Calculations with PBEsol in Quantum ESPRESSO supplied the mean nearest-neighbour distance, density and formation energy shown below for 15 crystals of four elements. Unlike the other columns, the mean atomic mass comes from the formula rather than from the calculations.

| crystal | structure | mean atomic mass (u) | mean nearest-neighbour distance (Å) | density (g/cm³) | formation energy (eV/atom) |
|---|---|---|---|---|---|
| CdCu2GeTe4 | P1 | 102.8 | 2.5764 | 6.02 | −0.06 |
| AlGaIn2Sb4 | Cm | 101.7 | 2.6943 | 5.34 | −0.08 |
| In4Sb2AsP | R3m | 101.1 | 2.6684 | 5.50 | −0.10 |
| Cd4Hg4SeS7 | Pm | 97.2 | 2.5398 | 6.32 | −0.40 |
| LiZr2BiSe6 | Pmm2 | 87.2 | 2.5833 | 5.11 | −0.83 |
| LiMgPtSn | F-43m | 86.3 | 2.7762 | 8.70 | −0.68 |
| Ni6Cu2AuSn3 | P-3m1 | 86.0 | 2.5392 | 10.74 | −0.15 |
| La2NbCrGe6 | P-3m1 | 85.9 | 2.6253 | 7.45 | −0.58 |
| Sr2TaBiO6 | Amm2 | 66.1 | 2.0739 | 6.63 | −2.44 |
| AlGa4As4N | I-4m2 | 62.0 | 2.3284 | 5.14 | −0.22 |
| La2HfZnO6 | Fm-3m | 61.8 | 2.1690 | 7.93 | −2.96 |
| Ta2FeCuO7 | C2 | 53.9 | 1.8898 | 7.01 | −2.07 |
| KGaSeO | Pmm2 | 50.9 | 2.2126 | 3.85 | −1.15 |
| KTiPBr | R3m | 49.5 | 2.7049 | 3.52 | −0.94 |
| LaTiNO2 | I2_12_12_1 | 46.6 | 2.0670 | 6.40 | −2.84 |

No consistent connection between the density and the mean nearest-neighbour distance can be seen among these crystals. At one end of the range stands Ni6Cu2AuSn3, with a density of 10.74 g/cm³. At the other stands KTiPBr, with 3.52 g/cm³.